# Band gap and effective electron mass for a set of crystals of space group I4mm

Listed below are 9 crystals of space group I4mm, each with its band gap and effective electron mass, all calculated with r2SCAN+rVV10 as implemented in VASP.

| crystal | band gap (eV) | electron mass (mₑ) |
|---|---|---|
| YScGaN3 | 1.032 | 0.21 |
| SnPb3O4 | 0.964 | 0.31 |
| MgCdPb2O4 | 0.562 | 0.38 |
| Mg5CdPb6O12 | 1.565 | 0.43 |
| SrPb3O4 | 2.162 | 0.43 |
| ZrWO5 | 1.819 | 0.47 |
| HfWO5 | 1.946 | 0.48 |
| Sr3PbO4 | 2.591 | 0.70 |
| WSnO5 | 2.568 | 1.32 |

- At the extremes of the table are Sr3PbO4, whose band gap of 2.591 eV is the largest band gap listed, and MgCdPb2O4, whose band gap of 0.562 eV is the smallest band gap.
- In general, the effective electron mass increases with the band gap, although the correspondence is not strict.
- YScGaN3 departs from this trend. Its band gap is larger than that of MgCdPb2O4 (1.032 eV against 0.562 eV), yet its effective electron mass is smaller (0.21 mₑ against 0.38 mₑ).
- Of the crystals in the table, 3 contain tungsten. Their mean band gap is 2.111 eV, while that of the remaining crystals is 1.479 eV.
- A similar band gap does not guarantee a similar effective electron mass: Sr3PbO4 and WSnO5, at 2.591 eV and 2.568 eV, have an effective electron mass of 0.70 mₑ and 1.32 mₑ respectively.